Computed formation energy and minimum direct gap of selected crystals that contain aluminium

Using PBEsol as implemented in SIESTA, the formation energy and minimum direct gap of 9 crystals that contain aluminium were calculated. The results are shown below.

| crystal | structure | formation energy (eV/atom) | minimum direct gap (eV) |
|---|---|---|---|
| AlGaO3 | R3 | -2.5110 | 4.05 |
| CaAlGaSe4 | I-4 | -1.0791 | 2.51 |
| ScAl2GaN4 | R3m | -1.3922 | 2.24 |
| GaAl3N4 | Pm-3m | -1.2335 | 1.91 |
| Mg2TaAlO6 | Fm-3m | -2.6564 | 1.65 |
| ScAlN2 | C2/m | -1.8494 | 1.63 |
| AlGaAsP | Cm | -0.4281 | 1.52 |
| AlInHgTe4 | I-4 | -0.3449 | 0.95 |
| Ba3NbAlO7 | I4mm | -3.1636 | 0.53 |

The formation energy ranges from -3.1636 eV/atom for Ba3NbAlO7 to -0.3449 eV/atom for AlInHgTe4. In this table, the formation energy and the minimum direct gap show no clear relation to each other.

These results do not establish that every crystal listed can be made. Some of them are known only from calculations.